The table lists maximum atomic spin moment, degree of spin polarisation near the Fermi level and density of states near the Fermi level for 13 crystals that contain cobalt. All values were calculated with RPBE in VASP 6.6.1. The structures were relaxed with PBEsol before these calculations.

| crystal | structure | max. spin moment of an atom (μB) | degree of spin polarisation (%) | DOS within 0.2 eV of the Fermi level (states/eV per atom) |
|---|---|---|---|---|
| FeCo2Ni2 | C2/m | 2.5 | 71 | 1.03 |
| FeCo6Pt | P4/mmm | 2.6 | 69 | 1.12 |
| Co3NiCu | R3m | 1.6 | 66 | 0.91 |
| CoCu3 | P4/mmm | 1.6 | 57 | 0.71 |
| MnFe2Co | P4mm | 2.6 | 55 | 0.69 |
| Ti4FeCoIr2 | R-3m | 1.3 | 50 | 0.62 |
| CoRu | CsCl type | 1.4 | 49 | 1.63 |
| FeCo2NiB2 | Cm | 2.0 | 48 | 1.03 |
| Li4In2CoAu | R3m | 0.6 | 23 | 0.54 |
| LuCoRh | Imma | 0.9 | 20 | 1.09 |
| CoRu | Pm | 1.5 | 12 | 1.34 |
| Zr3Co3SiGe2 | P-6 | 0.2 | 9 | 0.68 |
| HfCoNiSi2 | I-4m2 | 0.5 | 6 | 0.58 |

The degree of spin polarisation near the Fermi level is highest for FeCo2Ni2 (71 %) and lowest for HfCoNiSi2 (6 %). A higher degree of spin polarisation near the Fermi level goes with a larger maximum atomic spin moment in most cases here. This does not hold for Co3NiCu and MnFe2Co. Co3NiCu has the higher degree of spin polarisation near the Fermi level of the two, 66 % against 55 %. Its maximum atomic spin moment of 1.6 μB is smaller than the 2.6 μB of MnFe2Co. Ti4FeCoIr2 and FeCo2NiB2 break the tendency too. Ti4FeCoIr2 has the higher degree of spin polarisation near the Fermi level, 50 % against 48 %. Yet its maximum atomic spin moment is smaller: 1.3 μB against 2.0 μB. Such calculations leave open whether the crystals can be made. Some of them have not gone beyond paper.